### Calculated band gap and lattice thermal conductivity at 300 K of crystals that contain zinc

For 15 crystals that contain zinc, the table gives band gap and lattice thermal conductivity at 300 K as calculated with r2SCAN in the unnamed code. The column of mean atomic mass follows from the formula alone.

| crystal | structure | band gap (eV) | mean atomic mass (u) | lattice thermal conductivity at 300 K (W/(m K)) |
|---|---|---|---|---|
| Zn2CdHgTe4 | R3m | 0.6 | 119.27 | 2 |
| ZnCdHgS3 | Imm2 | 1.1 | 79.09 | 2 |
| ZnAs | Pbca | 0.6 | 70.15 | 3 |
| Mg2ZnCd2Te5 | R3m | 1.6 | 97.68 | 5 |
| ZnCd2Se3 | P3m1 | 1.1 | 87.85 | 5 |
| MgZnCd2Te4 | Amm2 | 1.5 | 103.11 | 5 |
| Zn3Cd2SeS4 | I-4m2 | 1.8 | 62.82 | 6 |
| ZnCu2SiS4 | I-4 | 2.1 | 43.60 | 7 |
| Zn3CdTe4 | P-43m | 1.5 | 102.37 | 8 |
| Zn2AlCuS4 | I-42m | 2.2 | 43.69 | 12 |
| Zn2CdS3 | Imm2 | 2.1 | 56.56 | 13 |
| Zn3CdO4 | Pmm2 | 0.7 | 46.57 | 15 |
| Zn2SO | Pmc2_1 | 1.5 | 44.70 | 18 |
| Zn4SeS3 | Pmm2 | 2.3 | 54.58 | 20 |
| MgZn4O5 | I-4m2 | 1.6 | 36.58 | 32 |

For the 3 crystals that contain oxygen, the mean lattice thermal conductivity at 300 K comes to 22 W/(m K). The other crystals give a mean of 7 W/(m K). A tendency is clear: where the mean atomic mass is higher, the lattice thermal conductivity at 300 K is mostly lower.

Compare Zn3CdTe4 with ZnAs: Zn3CdTe4 has the higher mean atomic mass, 102.37 u against 70.15 u, and still its lattice thermal conductivity at 300 K (8 W/(m K)) is higher than that of ZnAs (3 W/(m K)). Likewise, Zn4SeS3 has a higher mean atomic mass than ZnCu2SiS4 (54.58 u vs. 43.60 u), and still the lattice thermal conductivity at 300 K of Zn4SeS3, 20 W/(m K), is higher than that of ZnCu2SiS4, 7 W/(m K).